We calculated the density and shear modulus of 7 crystals of space group Imm2. The method was SevenNet-0, and the program was SevenNet. The results are in the table. The mean atomic mass was not a result of the calculations. It followed from the formula. A calculation of this kind says nothing on whether a crystal can be made. Some of these are known only on paper.

```
crystal    mean atomic mass (u)  density (g/cm³)  shear modulus (GPa)
In3SbAsP                  95.35              5.2                 14.8
Ga3SbAsP                  72.80              5.0                 22.0
Li4Ag4S3O                 47.62              3.8                  8.3
TaNbAsP                   94.94              9.3                 60.4
FeCoNi                    57.82              8.7                 43.9
Al3SbAsP                  51.43              3.5                 26.8
MnCoSn2                   87.82              8.0                 36.4
```

The highest shear modulus belonged to TaNbAsP. It came to 60.4 GPa. The lowest belonged to Li4Ag4S3O, at 8.3 GPa. A higher shear modulus generally went with a higher density. This was a tendency, not a strict rule.

Al3SbAsP went against this. Its shear modulus was higher than that of In3SbAsP (26.8 GPa against 14.8 GPa). Yet its density was lower: 3.5 g/cm³ against 5.2 g/cm³. Among the crystals that contain antimony, 3 in all, the shear modulus averaged 21.2 GPa. The remaining crystals averaged 37.2 GPa. Consider Al3SbAsP 26.8 GPa, Ga3SbAsP 22.0 GPa, In3SbAsP 14.8 GPa. Only one element changed, moving down a group. The shear modulus decreased every time.